For 8 crystals that contain hafnium, density, band gap and mean nearest-neighbour distance were computed. The method was LDA, and the program was SIESTA. The table shows the results. The mean atomic mass is not a calculated result. It follows from the formula.

```json
[
  {"crystal": "HfTa2W2C5", "structure": "C2/m", "density (g/cm³)": 15.037, "mean atomic mass (u)": 96.81, "band gap (eV)": 0.00, "mean nearest-neighbour distance (Å)": 2.166},
  {"crystal": "Hf4CN2", "structure": "I4/mmm", "density (g/cm³)": 13.793, "mean atomic mass (u)": 107.71, "band gap (eV)": 0.00, "mean nearest-neighbour distance (Å)": 2.209},
  {"crystal": "Zr2HfTiO8", "structure": "P-42m", "density (g/cm³)": 7.091, "mean atomic mass (u)": 44.73, "band gap (eV)": 3.38, "mean nearest-neighbour distance (Å)": 1.979},
  {"crystal": "HfO2", "structure": "P4_2/mnm", "density (g/cm³)": 9.660, "mean atomic mass (u)": 70.16, "band gap (eV)": 3.81, "mean nearest-neighbour distance (Å)": 2.059},
  {"crystal": "ZrHfSn2O6", "structure": "P4/mmm", "density (g/cm³)": 7.363, "mean atomic mass (u)": 60.31, "band gap (eV)": 1.71, "mean nearest-neighbour distance (Å)": 2.204},
  {"crystal": "Hf2SnPbO6", "structure": "P4/mmm", "density (g/cm³)": 9.568, "mean atomic mass (u)": 77.89, "band gap (eV)": 2.00, "mean nearest-neighbour distance (Å)": 2.204},
  {"crystal": "Sr2HfTiO6", "structure": "I4/m", "density (g/cm³)": 6.721, "mean atomic mass (u)": 49.76, "band gap (eV)": 2.75, "mean nearest-neighbour distance (Å)": 2.079},
  {"crystal": "Hf3InN4", "structure": "Pm-3m", "density (g/cm³)": 12.635, "mean atomic mass (u)": 88.29, "band gap (eV)": 0.00, "mean nearest-neighbour distance (Å)": 2.264}
]
```

For Hf4CN2 and ZrHfSn2O6, the mean nearest-neighbour distance is close: 2.209 Å and 2.204 Å. The band gap, however, is 0.00 eV for Hf4CN2 and 1.71 eV for ZrHfSn2O6. Sorted by mean nearest-neighbour distance, the crystals show a mostly falling band gap. A crystal with a larger mean nearest-neighbour distance usually has a smaller band gap. ZrHfSn2O6 and HfTa2W2C5 break the trend. The mean nearest-neighbour distance is larger for ZrHfSn2O6 (2.204 Å) than for HfTa2W2C5 (2.166 Å). The band gap is larger for ZrHfSn2O6 (1.71 eV) than for HfTa2W2C5 (0.00 eV). The mean band gap is 2.73 eV for the 5 crystals that contain oxygen. It is 0.00 eV for the rest.